### Calculated formation energy and volume per atom for crystals of space group Pmm2

Below, the formation energy and volume per atom are listed for 16 crystals of space group Pmm2. These values were obtained from calculations with r2SCAN in the unnamed plane-wave code.

```
crystal,formation energy (eV/atom),volume per atom (Å³)
Au3Pd,-0.06,16.87
NbMoN2,-0.88,10.45
SrHf2PbO6,-3.19,14.17
RbScSeO,-2.13,26.81
ZnAg6Si,0.09,16.59
NiRu11,0.04,13.29
Ta2WMoC4,-0.25,10.92
TiTaNbRu3,-0.48,15.32
SnGeSiC,0.45,18.11
Ta2NbPO10,-2.54,11.44
ReW3O12,-2.15,13.73
ZrHfSn2O8,-2.57,20.46
HfTi2VN4,-1.63,9.82
W3MoO12,-2.24,13.99
Cs2Cd2Br3Cl3,-1.69,31.57
MgZn2O3,-2.03,11.80
```

Within this table, the formation energy gives no clear indication of the volume per atom. The 7 crystals that contain oxygen have a mean formation energy of -2.41 eV/atom, and the others one of -0.49 eV/atom.